For 13 crystals that contain sulfur, the elastic constant C13, band gap and elastic constant C11 were calculated with r2SCAN. The calculations were done in GPAW 26.7.0. The table shows the results. The mean atomic mass column was not calculated. It comes from the formula of each crystal.

```
crystal    structure  C13 (GPa)  mean atomic mass (u)  band gap (eV)  C11 (GPa)
Cs4SeS          R-3m      11.67                 107.1            2.2      21.02
RbLiS       P6_3/mmc      14.19                  41.5            2.9      58.58
Ga2TeS2       I4_1md      15.15                  66.2            2.5      67.06
CsKMgS2        P-4m2      19.03                  52.1            2.5      32.15
Na2CdSiS4      I-42m      30.44                  39.3            2.3      53.24
Hg2SeS           R3m      39.18                 128.1            0.0      76.28
HgS         wurtzite      42.87                 116.3            0.0      77.97
HgS           P6_3mc      43.09                 116.3            0.0      78.23
ZnS         wurtzite      45.33                  48.7            2.8     130.28
Hg3Se2S        I-4m2      47.44                 132.0            0.0      76.11
Zn2AlAgS4      I-42m      64.75                  49.2            2.4      99.96
Be2GaCuS4      I-42m      71.80                  34.9            2.4     137.02
Al4SeC2S         I-4      87.49                  30.4            1.9     180.77
```

Crystals with a higher elastic constant C11 tend to have a higher elastic constant C13 as well. This is a general trend and not a strict rule. The trend does not hold for RbLiS and CsKMgS2. RbLiS has an elastic constant C11 of 58.58 GPa, while CsKMgS2 has 32.15 GPa. However, RbLiS has an elastic constant C13 of 14.19 GPa, which is lower than the 19.03 GPa of CsKMgS2. Of all crystals in the table, Al4SeC2S has the highest elastic constant C11, at 180.77 GPa. Cs4SeS has the lowest elastic constant C11, at 21.02 GPa.